### Calculated formation energy, volume per atom and density of crystals of space group R3m that contain germanium

For 18 crystals of space group R3m that contain germanium, the formation energy, volume per atom and density were calculated in UPET at the PET-OMAD-S level and are listed in the table. The column for mean atomic mass is taken from the formula of each crystal rather than calculated.

| crystal | formation energy (eV/atom) | mean atomic mass (u) | volume per atom (Å³) | density (g/cm³) |
|---|---|---|---|---|
| Si9Ge | 0.003 | 33 | 20.27 | 2.67 |
| Si6Ge3PbC4 | 0.148 | 46 | 14.73 | 5.17 |
| CaSiGe | −0.466 | 47 | 22.55 | 3.46 |
| VGaGeC | 0.346 | 51 | 15.14 | 5.63 |
| Ge2SnC2 | 0.817 | 58 | 15.35 | 6.23 |
| BeGeAs2 | −0.119 | 58 | 19.62 | 4.90 |
| Si5Ge3Sn2 | 0.098 | 60 | 23.21 | 4.26 |
| Si2GeSn | 0.108 | 62 | 23.90 | 4.30 |
| GeSn2C2 | 0.564 | 67 | 17.02 | 6.52 |
| Cd3GeS4 | −0.490 | 67 | 19.70 | 5.67 |
| Ge2Sn5C3 | 0.638 | 77 | 20.28 | 6.34 |
| Ge3Sn | 0.046 | 84 | 25.70 | 5.44 |
| Li4Au2GePb | −0.450 | 88 | 16.24 | 8.97 |
| GePb4C5 | 1.109 | 96 | 17.04 | 9.37 |
| Ge4SnTe4Se | −0.166 | 100 | 26.19 | 6.33 |
| Ge3SnTe4 | −0.133 | 106 | 27.56 | 6.38 |
| Hf3Ge5Sn2 | 0.287 | 114 | 27.81 | 6.78 |
| Ge4SnPb4C | 0.557 | 125 | 28.28 | 7.34 |

Crystals with a higher mean atomic mass mostly have a higher density as well. Si2GeSn and VGaGeC break the pattern. Si2GeSn has the higher mean atomic mass, 62 u to 51 u, but its density is lower, 4.30 g/cm³ to 5.63 g/cm³. Density equals mean atomic mass divided by volume per atom. The atoms of Si2GeSn are heavier than those of VGaGeC, but they also occupy more space, 23.90 Å³ against 15.14 Å³, which makes Si2GeSn the less dense of the two. Si5Ge3Sn2 and Si6Ge3PbC4 form a further exception. Si5Ge3Sn2's mean atomic mass is higher, at 60 u against 46 u, and still its density is lower: 4.26 g/cm³ against 5.17 g/cm³ for Si6Ge3PbC4. The lower density of Si5Ge3Sn2 comes from the space its atoms occupy. Its volume per atom is 23.21 Å³, compared with 14.73 Å³ for Si6Ge3PbC4, and this outweighs its heavier atoms. Averaged over the 5 crystals that contain silicon, the density is 3.97 g/cm³. For the rest it is 6.61 g/cm³. The highest density in the table belongs to GePb4C5 (9.37 g/cm³), the lowest to Si9Ge (2.67 g/cm³). Whether all of these crystals can actually be made is not settled by calculations like these. Some exist only on paper.